# Degree of spin polarisation near the Fermi level, net spin moment per atom and density of states near the Fermi level of crystals that contain nickel

The table below covers 8 crystals that contain nickel. The degree of spin polarisation near the Fermi level, net spin moment per atom and density of states near the Fermi level in it were calculated with RPBE, using SIESTA 5.4.2. The structures weren't relaxed again. They had been relaxed with PBE before. Unlike the other values, the mean atomic mass doesn't come from a calculation. The formula fixes it.

```json
[
  {"crystal": "Ni2Cu", "structure": "I4/mmm", "degree of spin polarisation (%)": 72, "net moment per atom (μB)": 0.3, "DOS within 0.2 eV of the Fermi level (states/eV per atom)": 1.4, "mean atomic mass (u)": 60.3},
  {"crystal": "FeCo2Ni2", "structure": "I4/mmm", "degree of spin polarisation (%)": 71, "net moment per atom (μB)": 1.5, "DOS within 0.2 eV of the Fermi level (states/eV per atom)": 1.1, "mean atomic mass (u)": 58.2},
  {"crystal": "FeNi", "structure": "Cccm", "degree of spin polarisation (%)": 66, "net moment per atom (μB)": 1.7, "DOS within 0.2 eV of the Fermi level (states/eV per atom)": 0.9, "mean atomic mass (u)": 57.3},
  {"crystal": "FeNi", "structure": "P4/mmm", "degree of spin polarisation (%)": 66, "net moment per atom (μB)": 1.6, "DOS within 0.2 eV of the Fermi level (states/eV per atom)": 1.2, "mean atomic mass (u)": 57.3},
  {"crystal": "Fe4Ni3", "structure": "C2/m", "degree of spin polarisation (%)": 65, "net moment per atom (μB)": 1.8, "DOS within 0.2 eV of the Fermi level (states/eV per atom)": 1.0, "mean atomic mass (u)": 57.1},
  {"crystal": "Ga2Fe3Co3Ni2", "structure": "P4mm", "degree of spin polarisation (%)": 45, "net moment per atom (μB)": 1.3, "DOS within 0.2 eV of the Fermi level (states/eV per atom)": 0.7, "mean atomic mass (u)": 60.1},
  {"crystal": "TaCo2Ni", "structure": "Pmm2", "degree of spin polarisation (%)": 41, "net moment per atom (μB)": 0.6, "DOS within 0.2 eV of the Fermi level (states/eV per atom)": 0.8, "mean atomic mass (u)": 89.4},
  {"crystal": "MnFeNi3Pt3", "structure": "P-4m2", "degree of spin polarisation (%)": 33, "net moment per atom (μB)": 1.3, "DOS within 0.2 eV of the Fermi level (states/eV per atom)": 0.6, "mean atomic mass (u)": 109.0}
]
```

There's a tendency here in the other direction. Where the net spin moment per atom is larger, the mean atomic mass is usually lower. Against the trend, MnFeNi3Pt3 has a larger net spin moment per atom than Ni2Cu, 1.3 μB against 0.3 μB, and a mean atomic mass that is higher, 109.0 u against 60.3 u. Among these crystals, Fe4Ni3 has the largest net spin moment per atom, 1.8 μB, while Ni2Cu has the smallest, 0.3 μB.